## Debye temperature, shear modulus and elastic constant C12 in a set of crystals that contain hafnium

This entry holds the Debye temperature, shear modulus and elastic constant C12 of 14 crystals that contain hafnium, as calculated with HSE06 in the unnamed plane-wave code.

| crystal | structure | elastic Debye temperature (K) | shear modulus (GPa) | C12 (GPa) |
|---|---|---|---|---|
| MgHfF6 | R-3 | 402.66 | 39 | 35.70 |
| ScHfSn | P4/nmm | 259.97 | 40 | 89.16 |
| HfZn3Ga3 | R-3m | 321.10 | 50 | 53.64 |
| HfZn3Al3 | R-3m | 380.97 | 55 | 46.08 |
| MgHfN2 | P3m1 | 453.51 | 77 | 130.53 |
| HfMoSi | P-62m | 393.43 | 92 | 129.02 |
| HfTaAl4 | F-43m | 454.30 | 97 | 66.72 |
| Hf2AlN | R-3m | 404.75 | 99 | 65.94 |
| HfTiAl4 | F-43m | 548.23 | 102 | 49.36 |
| HfMnIrGe | F-43m | 376.73 | 109 | 149.40 |
| HfZn2SiO6 | R3 | 610.50 | 113 | 179.14 |
| HfNb3CN3 | Pm-3m | 628.61 | 172 | 172.40 |
| Hf3C2N | I4/mmm | 576.04 | 213 | 133.08 |
| HfV3C4 | Pm-3m | 802.91 | 220 | 138.18 |

The highest elastic constant C12 in the table belongs to HfZn2SiO6 (179.14 GPa), the lowest to MgHfF6 (35.70 GPa). Crystals with a higher elastic constant C12 tend to have a higher shear modulus as well, though not in every case. The tendency does not hold for ScHfSn and HfTiAl4. Although ScHfSn has the higher elastic constant C12, 89.16 GPa compared with 49.36 GPa, its shear modulus of 40 GPa is lower than the 102 GPa of HfTiAl4. MgHfN2 likewise does not follow the pattern when set beside Hf2AlN. With 130.53 GPa against 65.94 GPa, its elastic constant C12 is higher, while its shear modulus is lower: 77 GPa for MgHfN2 and 99 GPa for Hf2AlN. Among the 4 crystals that contain aluminium, the mean elastic constant C12 is 57.02 GPa, compared with 121.03 GPa for the remaining ones.